# Outward shift of the neighbours, maximum shift of a host atom and defect formation energy for point defects in crystals that contain scandium

Below you will find 12 point defects in crystals that contain scandium. Their outward shift of the neighbours, maximum shift of a host atom and defect formation energy were computed with PET-OMat-S in UPET 0.3.1.

```
crystal     crystal structure                                                                                      defect  mean outward shift of neighbours (Å)  max. shift of a host atom (Å)  defect formation energy (eV)
YScO3                     R3c                                                                 Y vacancy, cell of 29 atoms                                 0.299                           0.40                        12.734
Sc4AlInN6                Cmmm                                                   N vacancy (site 1 of 4), cell of 23 atoms                                 0.015                           0.34                         1.803
ScAl2InN4                 I-4                                                                Sc vacancy, cell of 31 atoms                                 0.300                           0.30                         8.529
YSc3In2N6                Pmm2                                                  Sc vacancy (site 1 of 3), cell of 23 atoms                                 0.205                           0.26                         8.341
Sc3AlIn2N6               P3m1                                                  In vacancy (site 2 of 2), cell of 35 atoms                                 0.203                           0.24                         6.121
ScAlInN3                 P3m1                                                                Sc vacancy, cell of 23 atoms                                 0.106                           0.12                         8.272
Y2ScInN4                  R3m                                                                In vacancy, cell of 31 atoms                                 0.112                           0.12                         4.699
ScPdSb                   Imm2               Sb-on-Sc antisite, +0.75% biaxial strain in the (110) plane, cell of 24 atoms                                 0.025                           0.07                         3.085
ScAlGaInN4               P2/m                                                         Sc-on-In antisite, cell of 32 atoms                                -0.041                           0.07                        -4.645
YScGaN3                  P3m1  N vacancy (next to 3 Ga and 3 Y), −3% biaxial strain in the (0001) plane, cell of 23 atoms                                 0.032                           0.04                         2.573
ScAl2P3                 P-6m2                                                         Al-on-Sc antisite, cell of 24 atoms                                -0.035                           0.04                         2.476
Sc5GaN6                 P-6m2                                                   N vacancy (site 4 of 4), cell of 35 atoms                                 0.018                           0.03                         2.014
```

On the whole, a higher defect formation energy goes with a larger outward shift of the neighbours in this table. Expect some exceptions. An example that breaks the pattern: the Y vacancy in YScO3 (defect formation energy 12.734 eV, outward shift of the neighbours 0.299 Å) and the Sc vacancy in ScAl2InN4 (defect formation energy 8.529 eV, outward shift of the neighbours 0.300 Å). Although the defect formation energy of the Y vacancy in YScO3 is higher, its outward shift of the neighbours is smaller. The defects are neutral, and their energies are for atoms exchanged with the pure elements.